A table of lattice parameter b, volume per atom, lattice parameter c and density for crystals of space group Pm that contain germanium

This table collects calculated lattice parameter b, volume per atom, lattice parameter c and density for 8 crystals of space group Pm that contain germanium, obtained with LDA in the unnamed plane-wave code.

| crystal | b (Å) | volume per atom (Å³) | c (Å) | density (g/cm³) |
|---|---|---|---|---|
| Ni4Si3Ge | 3.3647 | 11.82 | 5.523 | 6.9 |
| NiPtSiGe | 3.5225 | 13.80 | 5.829 | 10.7 |
| CoNiPd2Ge4 | 3.3976 | 14.02 | 5.998 | 9.2 |
| PdPtSiGe | 3.5443 | 15.05 | 6.014 | 11.1 |
| PdIrSiGe | 3.5247 | 14.66 | 6.083 | 11.3 |
| ZrSiGe4Sn2 | 4.0989 | 25.94 | 7.244 | 5.2 |
| SiGe4Sn2Pb | 4.2047 | 26.52 | 7.273 | 6.0 |
| HfSi2GeSn2N8 | 3.1503 | 13.33 | 8.216 | 5.8 |

Crystals with a larger volume per atom mostly have a larger lattice parameter b as well. CoNiPd2Ge4 and NiPtSiGe break the pattern. The volume per atom is 14.02 Å³ for CoNiPd2Ge4 and 13.80 Å³ for NiPtSiGe, yet the lattice parameter b of CoNiPd2Ge4, 3.3976 Å, is smaller than the 3.5225 Å of NiPtSiGe.

The largest lattice parameter b belongs to SiGe4Sn2Pb, at 4.2047 Å, while HfSi2GeSn2N8 has the smallest, at 3.1503 Å. For the 3 crystals that contain tin, the mean lattice parameter b comes to 3.8180 Å. The remaining crystals have a mean of 3.4708 Å.